I calculated the formation energy, birefringence and mean nearest-neighbour distance of 18 crystals of space group P31m with PBEsol, using VASP, and put the results in the table below. The mean atomic mass column comes straight from the chemical formula, not from the calculations.

| crystal | formation energy (eV/atom) | mean atomic mass (u) | birefringence, extraordinary less ordinary index | mean nearest-neighbour distance (Å) |
|---|---|---|---|---|
| Li5AgI6 | −1.198 | 75 | 0.0119 | 2.74 |
| Mg6TeSe5 | −1.149 | 56 | 0.0349 | 2.59 |
| Cs3As5O9 | −1.490 | 54 | −0.1492 | 1.97 |
| Ge5SnC6 | 0.446 | 46 | 0.0565 | 1.99 |
| K3As5O9 | −1.467 | 37 | −0.2231 | 1.91 |
| Al5InP6 | −0.508 | 36 | 0.0576 | 2.38 |
| AlIn2Si3C3N3 | −0.374 | 35 | 0.0871 | 1.88 |
| Al5GaP6 | −0.541 | 33 | 0.0634 | 2.36 |
| Sc3Al2InN6 | −1.360 | 32 | 0.0381 | 1.98 |
| Mg6SeS5 | −1.387 | 32 | 0.0315 | 2.45 |
| Al5GaN6 | −1.369 | 24 | 0.0481 | 1.90 |
| Al2InB3N6 | −0.692 | 24 | 0.0446 | 1.66 |
| AlGa2B3N6 | −0.755 | 24 | 0.0569 | 1.65 |
| Mg5ZnO6 | −2.507 | 24 | 0.0267 | 1.97 |
| Al2GaB3N6 | −0.914 | 20 | 0.0300 | 1.64 |
| Sc2AlB3N6 | −0.889 | 19 | −0.1150 | 1.67 |
| ScAl2B3N6 | −0.977 | 18 | −0.0649 | 1.65 |
| AlB5N6 | −1.263 | 14 | 0.0184 | 1.59 |

The birefringence ranges from -0.2231 for K3As5O9 up to 0.0871 for AlIn2Si3C3N3. The birefringence and the formation energy follow each other fairly well: a higher birefringence mostly means a higher formation energy, with some exceptions. One case that doesn't fit is Al5GaN6 compared with Sc2AlB3N6. The birefringence of Al5GaN6 is 0.0481 and that of Sc2AlB3N6 is -0.1150, but the formation energy of Al5GaN6 (−1.369 eV/atom) is lower than the −0.889 eV/atom of Sc2AlB3N6. Ge5SnC6 and AlGa2B3N6 are a good example that a similar birefringence doesn't mean a similar formation energy. The birefringence values are 0.0565 and 0.0569, the formation energy values 0.446 eV/atom and −0.755 eV/atom.